The table below lists the elastic constant C13, band gap, volume per atom and elastic constant C12 of 12 crystals that contain cadmium, calculated with PBEsol in VASP.

```
crystal      structure  C13 (GPa)  band gap (eV)  volume per atom (Å³)  C12 (GPa)
CdSnO3             R32      101.8           0.44                12.965      149.7
CdO          NiAs type       96.8           0.00                13.239      106.1
CdGeN2            P3m1       88.0           0.00                13.447       93.3
CdO           P4_2/mnm       97.4           0.00                17.032       80.4
MgCdSnS3          P3m1       55.4           0.52                20.407       49.4
Cd2HgSeS2         P3m1       41.3           0.00                26.148       46.6
CdSnAs2          I-42d       44.8           0.00                28.024       44.9
ZnCd3TeSe3        P3m1       35.4           0.48                28.175       42.3
Zn4CdTe2Se3        R3m       34.7           0.00                25.658       38.9
SrCdSnH2          P3m1       21.6           0.00                18.434       36.5
NaAlCd2Te4       I-42m       29.4           1.15                34.044       29.8
CsKCdSe2         P-4m2       19.1           0.84                34.385       19.8
```

The elastic constant C13 and the elastic constant C12 tend to rise together: where the elastic constant C13 is higher, the elastic constant C12 is mostly higher too. The comparison of CdO (P4_2/mnm) with CdO (NiAs type) departs from the trend: the elastic constant C13 is 97.4 GPa for CdO (P4_2/mnm) and 96.8 GPa for CdO (NiAs type), but the elastic constant C12 is 80.4 GPa and 106.1 GPa, so CdO (P4_2/mnm) has the lower value. The 3 crystals that contain oxygen have a mean elastic constant C12 of 112.1 GPa, while the others average 44.6 GPa. With 149.7 GPa, the elastic constant C12 of CdSnO3 is the highest in the table. That of CsKCdSe2, 19.8 GPa, is the lowest. PBEsol usually gives band gaps smaller than those measured.